# Calculated Fermi velocity and maximum atomic spin moment of crystals of three elements

The table lists the Fermi velocity and maximum atomic spin moment of 18 crystals of three elements, calculated with LDA (VWN) in FLEUR MaX-R8.1. Before these calculations, the structures were relaxed with PBE. The mean atomic mass is fixed by the formula of each crystal.

| crystal | mean Fermi velocity (×10⁵ m/s) | max. spin moment of an atom (μB) | mean atomic mass (u) |
|---|---|---|---|
| MnCd2Rh (Heusler) | 4.349 | 3.7 | 95.7 |
| MnAuIr2 (Pmm2) | 2.615 | 3.2 | 159.1 |
| EuZnSe2 (R-3m) | 1.348 | 6.8 | 93.8 |
| TbInAu2 (Heusler) | 1.469 | 5.8 | 166.9 |
| MnNi2Pt (P2/m) | 3.007 | 3.3 | 91.9 |
| Al2CoPt (P4/mmm) | 4.938 | 0.6 | 77.0 |
| MnCo2Au (Pmm2) | 2.295 | 3.3 | 92.4 |
| GdLuIn2 (Heusler) | 3.816 | 7.0 | 140.5 |
| MnGaCo2 (Heusler) | 1.853 | 2.7 | 60.6 |
| NiPt2Rh (P3m1) | 2.681 | 0.8 | 137.9 |
| MnInNi2 (Heusler) | 4.550 | 3.4 | 71.8 |
| EuZnTe2 (R-3m) | 1.331 | 6.8 | 118.1 |
| Mn2ZnPd (P4/mmm) | 4.076 | 3.5 | 70.4 |
| TmLuIn2 (Heusler) | 1.187 | 1.2 | 143.4 |
| MnAlAu2 (Heusler) | 7.713 | 3.7 | 119.0 |
| YHf2V (Pmm2) | 2.116 | 1.3 | 124.2 |
| CoCu2Pt (Cmmm) | 2.496 | 1.8 | 95.3 |
| NiCuPt2 (P-6m2) | 2.654 | 0.8 | 128.1 |

In this set, the maximum atomic spin moment does not follow the Fermi velocity in any clear way. The values of maximum atomic spin moment span from 7.0 μB for GdLuIn2 down to 0.6 μB for Al2CoPt. For the 3 crystals that contain zinc, the mean maximum atomic spin moment is 5.7 μB, against 2.8 μB for the rest.